The table lists the formation energy and refractive index of 9 crystals of two elements. All values were calculated with PBE+D3(BJ) in the unnamed plane-wave code.

| crystal | structure | formation energy (eV/atom) | long-wavelength refractive index |
|---|---|---|---|
| AlCl3 | C2/m | -1.661 | 1.759 |
| MoSe2 | P6_3/mmc | -0.680 | 3.785 |
| SiSe2 | Ibam | -0.386 | 2.362 |
| WS2 | R3m | -0.960 | 3.436 |
| HfS2 | CdI2 type | -1.694 | 3.007 |
| HgO | P3_221 | -0.346 | 2.405 |
| AsCl5 | P2_1/c | -0.549 | 1.768 |
| HfCl4 | C2/c | -1.952 | 1.802 |
| SnCl4 | C2/c | -1.038 | 1.858 |

Knowing the refractive index of a crystal in this table says little about its formation energy. AlCl3 and AsCl5 match closely in refractive index (1.759, 1.768). Their formation energy values of -1.661 eV/atom and -0.549 eV/atom do not. The formation energy ranges from -1.952 eV/atom for HfCl4 to -0.346 eV/atom for HgO.